**Entropy at 298 K, Grüneisen parameter and volume per atom for a set of crystals of space group Cmcm**

We calculated the entropy at 298 K, Grüneisen parameter and volume per atom of 8 crystals of space group Cmcm with PBEsol, using Quantum ESPRESSO, and collected the results in the table below.

```
crystal,entropy at 298 K (J/(K·mol of atoms)),Grüneisen parameter at 300 K,volume per atom (Å³)
VAlO4,14,0.72,10.79
MgSO4,15,1.09,11.13
VInO4,20,0.48,13.50
ZrSi,24,1.53,17.22
TiAl2,24,1.49,15.80
HfSi,27,1.60,16.66
YGe,35,1.56,22.00
Mg2Cd,37,1.82,20.92
```

On the whole, the volume per atom goes up with the entropy at 298 K: where the entropy at 298 K is higher, the volume per atom is mostly larger too. The trend does not hold for HfSi and ZrSi. The entropy at 298 K is 27 J/(K·mol of atoms) for HfSi and 24 J/(K·mol of atoms) for ZrSi, while the volume per atom is 16.66 Å³ for HfSi, which is smaller than the 17.22 Å³ of ZrSi. For the volume per atom, the range runs from 10.79 Å³ for VAlO4 up to 22.00 Å³ for YGe. Among the 3 crystals that contain oxygen, the mean volume per atom comes to 11.81 Å³. The other crystals reach a mean of 18.52 Å³.